Below are change in volume per atom and distance to the site's neighbours of 9 point defects in crystals that contain ruthenium. They come from PBEsol calculations run in VASP.

| crystal | crystal structure | defect | change in volume (%) | mean distance to neighbours (Å) |
|---|---|---|---|---|
| PtRu3O8 | Cmmm | 6.25% N | 0.14 | 1.9067 |
| RuO2 | rutile | 12.5% Cl | 7.73 | 2.2454 |
| RuP2 | Pnnm | 12.5% Ge | 2.28 | 2.4258 |
| RuS2 | Pa-3 | Br-doped, cell of 24 atoms | 1.82 | 2.4484 |
| Al2CoRu | Heusler | Ge-doped, cell of 32 atoms | -0.02 | 2.4920 |
| NiRuSi2 | P2_1 | 25% Fe | -2.33 | 2.5756 |
| AlRu2Mo | Heusler | Ta-doped, cell of 32 atoms | 0.41 | 2.6328 |
| RuTeSe | Pmn2_1 | Bi-doped, cell of 24 atoms | 2.12 | 2.6973 |
| Al6CoRhRu4 | P4mm | 16.7% Ga | 0.24 | 2.7227 |

The largest change in volume per atom belongs to RuO2 with 12.5% Cl. The smallest belongs to NiRuSi2 with 25% Fe. In these data, the distance to the site's neighbours does not follow the change in volume per atom in any clear way.